**Calculated minimum direct gaps of crystals of four elements**

The table below lists the minimum direct gaps of 11 crystals of four elements, as calculated with r2SCAN in VASP. All structures had first been relaxed with PBE, and the calculations were then done on them. The column for mean atomic mass is included for comparison. It is fixed by the formula rather than obtained from the calculations.

\begin{tabular}{lrr}
\hline
crystal & minimum direct gap (eV) & mean atomic mass (u) \\
\hline
KLiSO4 (P6\_3) & 6.0 & 20.3 \\
Cs2Li2SiO4 (P-1) & 4.5 & 41.3 \\
La2TaPO8 (Cm) & 3.7 & 51.5 \\
KNaSb2O6 (R3) & 3.2 & 40.2 \\
CsKTeCl6 (F-43m) & 3.1 & 56.9 \\
YSc2In2N5 (R-3m) & 2.3 & 47.8 \\
Cs2Pb2I3Cl3 (P-4m2) & 2.2 & 116.7 \\
Zn3AlInO6 (R3m) & 1.7 & 39.4 \\
KNaBi2O6 (R3) & 1.6 & 57.6 \\
Cs4NbBiCl12 (P-3m1) & 1.1 & 69.9 \\
Ca6SnPbO2 (Fm-3m) & 0.2 & 59.8 \\
\hline
\end{tabular}

As a rule, though not always, the crystals whose minimum direct gap is larger are those whose mean atomic mass is lower. Not every pair fits, however. For La2TaPO8 and Zn3AlInO6 the minimum direct gap is 3.7 eV and 1.7 eV, and the mean atomic mass is 51.5 u and 39.4 u, so the larger minimum direct gap here goes with the higher mean atomic mass. No crystal in the table exceeds KLiSO4 in minimum direct gap, which reaches 6.0 eV there, and none falls below Ca6SnPbO2, at 0.2 eV.